For 7 crystals with the half-Heusler structure, density and maximum zone-centre phonon frequency without LO shift were calculated with VASP at the LAK level, and the results are collected below.

```json
[
  {"crystal": "BaHF", "density (g/cm³)": 4.17, "max. phonon at Γ, no LO shift (cm⁻¹)": 758.5},
  {"crystal": "HfNiSi", "density (g/cm³)": 9.02, "max. phonon at Γ, no LO shift (cm⁻¹)": 304.0},
  {"crystal": "TaNiSi", "density (g/cm³)": 9.68, "max. phonon at Γ, no LO shift (cm⁻¹)": 294.6},
  {"crystal": "NbNiSi", "density (g/cm³)": 6.38, "max. phonon at Γ, no LO shift (cm⁻¹)": 292.3},
  {"crystal": "HfPtSi", "density (g/cm³)": 11.76, "max. phonon at Γ, no LO shift (cm⁻¹)": 256.1},
  {"crystal": "TiPtGe", "density (g/cm³)": 9.70, "max. phonon at Γ, no LO shift (cm⁻¹)": 253.5},
  {"crystal": "HfNiGe", "density (g/cm³)": 10.12, "max. phonon at Γ, no LO shift (cm⁻¹)": 249.4}
]
```

Ranked by maximum zone-centre phonon frequency without LO shift, BaHF stands at the top with 758.5 cm⁻¹ and HfNiGe at the bottom with 249.4 cm⁻¹. As a rule, a higher density goes along with a lower maximum zone-centre phonon frequency without LO shift in this table. For HfNiSi and NbNiSi, things go the other way: HfNiSi leads in density with 9.02 g/cm³ against 6.38 g/cm³, but its maximum zone-centre phonon frequency without LO shift is higher, at 304.0 cm⁻¹ compared with 292.3 cm⁻¹.